### Density, band gap and volume per atom of crystals that contain chlorine

For 11 crystals that contain chlorine, the density, band gap and volume per atom were obtained from PBE calculations carried out in CP2K, and the results are compiled below. The values of the mean atomic mass are derived from the composition alone and are not results of the calculations.

```
crystal    structure  density (g/cm³)  band gap (eV)  volume per atom (Å³)  mean atomic mass (u)
CaCl2           Pnnm              2.1           5.32                  29.3                    37
YCl3       ReO3 type              2.2           3.75                  36.6                    49
K2PdCl4       P4/mmm              2.5           1.25                  31.0                    47
Li2SbH2Cl         Pm              2.5           0.28                  19.1                    29
KGeAsCl2       P-6m2              2.8           0.00                  30.3                    52
Cs2PdCl4      P4/mmm              3.0           1.56                  40.0                    73
CsScCl3     P6_3/mmc              3.1           0.00                  30.6                    57
BiCl3      ReO3 type              3.2           1.18                  40.8                    79
CsKTaCl6       F-43m              3.3           0.00                  31.4                    63
AlSbP2Cl2       P2/m              3.4           0.00                  23.2                    47
BaHfGe2Cl         Cc              6.0           0.00                  27.5                    99
```

Crystals with a higher density tend to show a smaller band gap. An exception is provided by BiCl3 and KGeAsCl2: BiCl3 has the higher density (3.2 g/cm³ against 2.8 g/cm³), yet its band gap is larger (1.18 eV against 0.00 eV).